## Calculated mean nearest-neighbour distance and maximum zone-centre phonon frequency without LO shift for crystals of three elements

Below are the mean nearest-neighbour distance and maximum zone-centre phonon frequency without LO shift of 10 crystals of three elements. All values were calculated with RPBE+D3 using GPAW 26.7.0.

| crystal | mean nearest-neighbour distance (Å) | max. phonon at Γ, no LO shift (cm⁻¹) |
|---|---|---|
| SiSnC2 (R3m) | 1.9621 | 797.6 |
| Al2PN (P3m1) | 2.0366 | 639.5 |
| Ga2SeS (P-3m1) | 2.4322 | 337.4 |
| GaInP2 (R3m) | 2.4361 | 351.1 |
| GaAlAs2 (P-4m2) | 2.4736 | 367.6 |
| In2SeS (P-3m1) | 2.6151 | 267.1 |
| Li2LaGa (Heusler) | 3.0128 | 307.9 |
| Li2LaAl (Heusler) | 3.0478 | 314.4 |
| Li2LaIn (Heusler) | 3.1038 | 299.4 |
| Li2LaCd (Heusler) | 3.1566 | 283.4 |

Where the maximum zone-centre phonon frequency without LO shift is higher, the mean nearest-neighbour distance is usually smaller. GaAlAs2 and Ga2SeS go against this. The maximum zone-centre phonon frequency without LO shift of GaAlAs2 is higher (367.6 cm⁻¹ versus 337.4 cm⁻¹), but its mean nearest-neighbour distance, 2.4736 Å, is larger than the 2.4322 Å of Ga2SeS. A further exception is Li2LaAl compared with In2SeS. Although the maximum zone-centre phonon frequency without LO shift of Li2LaAl is higher (314.4 cm⁻¹ versus 267.1 cm⁻¹), its mean nearest-neighbour distance is larger (3.0478 Å versus 2.6151 Å). Of the crystals in the table, Li2LaCd has the largest mean nearest-neighbour distance, at 3.1566 Å, and SiSnC2 the smallest, at 1.9621 Å. Along Li2LaAl 3.0478 Å, Li2LaGa 3.0128 Å, Li2LaIn 3.1038 Å, where only one element moves down its group, the mean nearest-neighbour distance shows no steady trend.